Estimated Vickers hardness, Debye temperature and density for a set of crystals of space group Pm

The following 10 crystals of space group Pm are listed with their estimated Vickers hardness, Debye temperature and density, as calculated with MACE-MPA-0 in the program MACE.

```
crystal      estimated Vickers hardness (GPa)  elastic Debye temperature (K)  density (g/cm³)
GaIn3Sb3P                                   3                         202.04              5.3
AlIn5SbAs5                                  3                         217.64              5.1
AlIn3SbAs2P                                 4                         237.37              4.9
AlIn2As3                                    4                         246.30              4.9
Ga4Sb2AsP                                   4                         271.47              5.1
GeSn2N4                                     5                         341.52              5.6
Si2GeSn3N8                                  7                         429.20              5.1
Si10GeSn                                    6                         448.60              3.0
SiGe3Sn2N8                                  8                         456.47              5.2
Al3GaP2N2                                   7                         515.97              3.3
```

The highest Debye temperature in the table belongs to Al3GaP2N2 (515.97 K), the lowest to GaIn3Sb3P (202.04 K). On the whole, the estimated Vickers hardness and the Debye temperature rise together: where the estimated Vickers hardness is higher, the Debye temperature is mostly higher too. One counterexample is Si2GeSn3N8, whose estimated Vickers hardness of 7 GPa is higher than that of Si10GeSn (6 GPa), although its Debye temperature, 429.20 K, is lower than the 448.60 K of Si10GeSn. The 4 crystals that contain indium have a mean Debye temperature of 225.84 K, compared with 410.54 K for the others.